**Density of states near the Fermi level and minimum optical phonon frequency of crystals that contain gallium**

Here are 6 crystals that contain gallium. The columns show density of states near the Fermi level and minimum optical phonon frequency. These are calculated values. The method is SOGGA, and the program is VASP.

```
crystal            DOS within 0.2 eV of the Fermi level (states/eV per atom)  min. optical phonon at Γ (cm⁻¹)
AlGa2AsN2 (P3m1)                                                       0.177                             55.9
Ga2InAsN2 (P3m1)                                                       0.121                             63.6
Ga2SbAsN2 (P3m1)                                                       0.150                             71.3
AlGaNi2 (Heusler)                                                      0.422                            168.7
AlGaRu2 (Heusler)                                                      0.815                            179.7
AlGaCo2 (Heusler)                                                      0.577                            235.2
```

The density of states near the Fermi level and the minimum optical phonon frequency tend to rise together. A higher density of states near the Fermi level usually comes with a higher minimum optical phonon frequency. Some crystals may not follow. Not every pair fits. AlGa2AsN2 has the higher density of states near the Fermi level, 0.177 states/eV per atom compared with 0.121 states/eV per atom for Ga2InAsN2. Its minimum optical phonon frequency, 55.9 cm⁻¹, is lower than the 63.6 cm⁻¹ of Ga2InAsN2.